**The outward shift of the neighbours and defect formation energy of magnesium vacancies**

Below you will find 6 magnesium vacancies. Their outward shift of the neighbours and defect formation energy were calculated with SevenNet-0, and SevenNet was the program used.

\begin{tabular}{lrrrr}
\hline
crystal & crystal structure & defect & mean outward shift of neighbours (Å) & defect formation energy (eV) \\
\hline
CaLi4MgSi2 & R3m & Mg vacancy, cell of 31 atoms & -0.1 & 0.331 \\
Mg2Ge & antifluorite & Mg vacancy, cell of 23 atoms & 0.1 & 1.256 \\
RbMgF3 & cubic perovskite & Mg vacancy, cell of 39 atoms & 0.2 & 11.187 \\
MgF2 & rutile & Mg vacancy, +1.5\% biaxial strain in the (001) plane, cell of 23 atoms & 0.2 & 1.690 \\
Mg5ZnO6 & Cm & Mg vacancy (site 4 of 5), cell of 35 atoms & 0.2 & 7.234 \\
Mg2ZnCdO4 & P3m1 & Mg vacancy (site 2 of 2), cell of 31 atoms & 0.3 & 7.305 \\
\hline
\end{tabular}

- Next, compare outward shift of the neighbours and defect formation energy. In this table, a larger outward shift of the neighbours usually goes along with a higher defect formation energy.
- Exceptions do occur, such as the Mg vacancy in Mg2ZnCdO4 compared with the Mg vacancy in RbMgF3. With 0.3 Å against 0.2 Å, the Mg vacancy in Mg2ZnCdO4 has the larger outward shift of the neighbours, but its defect formation energy (7.305 eV) is lower than that of the Mg vacancy in RbMgF3 (11.187 eV).
- Among these crystals, the Mg vacancy in Mg2ZnCdO4 has the largest outward shift of the neighbours (0.3 Å). The smallest value, -0.1 Å, is found for the Mg vacancy in CaLi4MgSi2.

A note on the defects: they are neutral, and their energies are for atoms exchanged with the pure elements.